# Crystals that contain chromium: transverse speed of sound, density and bulk modulus

In VASP 6.6.1, with PBE, the transverse speed of sound, density and bulk modulus were calculated for 7 crystals that contain chromium, and the table reports the results.

| crystal | transverse speed of sound (km/s) | density (g/cm³) | bulk modulus (GPa) |
|---|---|---|---|
| LiCrRu2 (Heusler) | 2.9 | 8.772 | 211 |
| TiCrH (Amm2) | 3.5 | 5.523 | 166 |
| TaCrO4 (Cmmm) | 3.7 | 7.411 | 215 |
| Cr3Mo (Fm-3m) | 3.7 | 8.263 | 255 |
| NbCr2MoN2 (P4mm) | 4.3 | 8.100 | 290 |
| TiCrN2 (P4/mmm) | 5.4 | 5.733 | 261 |
| CrFeB8 (P2/m) | 7.3 | 4.428 | 273 |

Crystals with a higher bulk modulus mostly have a higher transverse speed of sound as well. With a bulk modulus of 211 GPa, LiCrRu2 exceeds TiCrH (166 GPa) in this respect, yet the transverse speed of sound of LiCrRu2, 2.9 km/s, is lower than that of TiCrH, 3.5 km/s. The transverse speed of sound ranges from 2.9 km/s for LiCrRu2 to 7.3 km/s for CrFeB8.